Below are maximum atomic spin moment and gap between filled and empty levels for 17 point defects in crystals that contain nitrogen. Every value comes from PBE calculations done in CP2K. The geometries used here come from an earlier relaxation with PBEsol.

| crystal | crystal structure | defect | max. spin moment of an atom (μB) | gap between filled and empty levels (eV) |
|---|---|---|---|---|
| MgGeN2 | R-3m | middle pair of C dopants, cell of 28 atoms | 0.00 | 0.0 |
| Sc3AlN4 | R-3m | Hg-doped, cell of 32 atoms | 0.13 | 0.0 |
| Si3N4 | I-43d | N vacancy, cell of 27 atoms | 0.26 | 0.0 |
| AlN | wurtzite | Al interstitial, cell of 49 atoms | 0.30 | 0.1 |
| LaBN2 | P-1 | B vacancy (site 1 of 3), cell of 23 atoms | 0.32 | 0.1 |
| SiGeN2O | P2_1 | N vacancy (next to 1 Ge and 2 Si), cell of 29 atoms | 0.36 | 0.6 |
| Si2N2O | Cmc2_1 | N vacancy, cell of 29 atoms | 0.42 | 0.8 |
| Y6ScAlN8 | C2/m | 12.5% C | 0.67 | 0.0 |
| AlGaPN | P3m1 | N interstitial, cell of 37 atoms | 0.69 | 0.0 |
| InN | zinc blende | In vacancy, cell of 31 atoms | 0.71 | 0.0 |
| AlGaIn4N6 | P3m1 | In vacancy (site 3 of 4), cell of 35 atoms | 0.76 | 0.1 |
| Li3N | P6/mmm | Ni-doped, cell of 32 atoms | 0.78 | 0.0 |
| AlIn5N6 | R3 | In vacancy (site 1 of 3), cell of 23 atoms | 0.79 | 0.1 |
| Ge3N4 | P6_3/m | 6.25% C | 0.84 | 0.8 |
| Si3Ge3N8 | P-6 | 12.5% C | 0.86 | 0.3 |
| BN | Cmc2_1 | B interstitial, +1% biaxial strain in the (11-20) plane, cell of 33 atoms | 0.92 | 0.0 |
| SiGe5N8 | Pm | Ge vacancy (site 3 of 5), cell of 27 atoms | 1.15 | 0.0 |

The Ge vacancy in SiGe5N8 has the largest maximum atomic spin moment of the set, 1.15 μB, while the smallest maximum atomic spin moment is that of MgGeN2 (middle pair of C dopants), 0.00 μB. Across these crystals, gap between filled and empty levels and maximum atomic spin moment do not follow each other in any evident way.